Scope: 11 point defects in crystals that contain oxygen. Quantities: maximum atomic spin moment and maximum gap near the Fermi level. All were calculated with r2SCAN in VASP 6.6.1. Structures were not relaxed in these runs. They had been relaxed earlier with PBEsol.

```
crystal    crystal structure                                                               defect  max. spin moment of an atom (μB)  max. gap near the Fermi level (eV)
ZrO2                    Ccce  Zr vacancy, +2% biaxial strain in the (110) plane, cell of 23 atoms                               0.6                               3.048
AlGa2InO6                 Cm                           Ga vacancy (site 2 of 2), cell of 29 atoms                               0.6                               2.105
NiO                     R-3m                                     F interstitial, cell of 29 atoms                               1.6                               0.676
ZnO                 P4_2/mnm                                            P-doped, cell of 32 atoms                               0.3                               0.457
Ti3GeO8                 C222                                                              12.5% N                               0.5                               1.036
HfSiGe2O8               Cmmm                                         Ge vacancy, cell of 23 atoms                               0.6                               2.496
TiMnO3                   R3c                                           Ni-doped, cell of 40 atoms                               4.4                               1.083
Na2LiN3O6               Imm2                                         Na vacancy, cell of 23 atoms                               0.2                               1.516
GeSn3O8                   P2                                           In-doped, cell of 24 atoms                               0.2                               1.949
ZrHfO4                 P-4m2                                    Cu interstitial, cell of 25 atoms                               0.2                               3.032
Mg2ZnCdO4               P3m1                                         Cd vacancy, cell of 31 atoms                               0.5                               1.528
```

The maximum gap near the Fermi level ranges from 0.457 eV for P-doped ZnO to 3.048 eV for the Zr vacancy in ZrO2. In this table the maximum atomic spin moment and the maximum gap near the Fermi level show no clear relation.